# Formation energy and density of states near the Fermi level, computed for crystals that contain aluminium

We calculated formation energy and density of states near the Fermi level for 11 crystals that contain aluminium with PBEsol, using VASP, and put the results in the table below. The mean atomic mass is fixed by the formula alone and isn't an output of the calculations.

| crystal | mean atomic mass (u) | formation energy (eV/atom) | DOS within 0.2 eV of the Fermi level (states/eV per atom) |
|---|---|---|---|
| AlSb3PN3 (P3m1) | 58.16 | 0.13 | 0.3 |
| AlGaCo2Cu2Ru2 (P4mm) | 67.98 | -0.02 | 1.1 |
| AlCu3 (P2_1/m) | 54.41 | -0.11 | 0.3 |
| AlCu3 (Pm-3n) | 54.41 | -0.15 | 0.3 |
| Y2V2AlSb (Amm2) | 71.41 | -0.23 | 1.1 |
| AlIn5Pt3 (P3m1) | 131.81 | -0.51 | 0.4 |
| Al2GaAsN4 (I-42m) | 31.83 | -0.55 | 0.1 |
| CaAlAs (P3m1) | 47.33 | -0.61 | 0.1 |
| Al5AsP2N2 (I-4m2) | 29.98 | -0.64 | 0.1 |
| TiNbAlC (P-6m2) | 44.94 | -0.71 | 0.3 |
| BaNbAl2O6 (I-42m) | 38.02 | -2.67 | 0.6 |

The range of formation energy runs from -2.67 eV/atom for BaNbAl2O6 up to 0.13 eV/atom for AlSb3PN3. In most cases, a crystal with a higher mean atomic mass also has a higher formation energy.

One exception is AlIn5Pt3 against AlSb3PN3: AlIn5Pt3 has the higher mean atomic mass (131.81 u versus 58.16 u), but its formation energy is lower, -0.51 eV/atom versus 0.13 eV/atom. Likewise, for Y2V2AlSb and AlCu3 (P2_1/m) the mean atomic mass is higher for Y2V2AlSb (71.41 u vs. 54.41 u), while the formation energy of Y2V2AlSb is lower, -0.23 eV/atom against -0.11 eV/atom.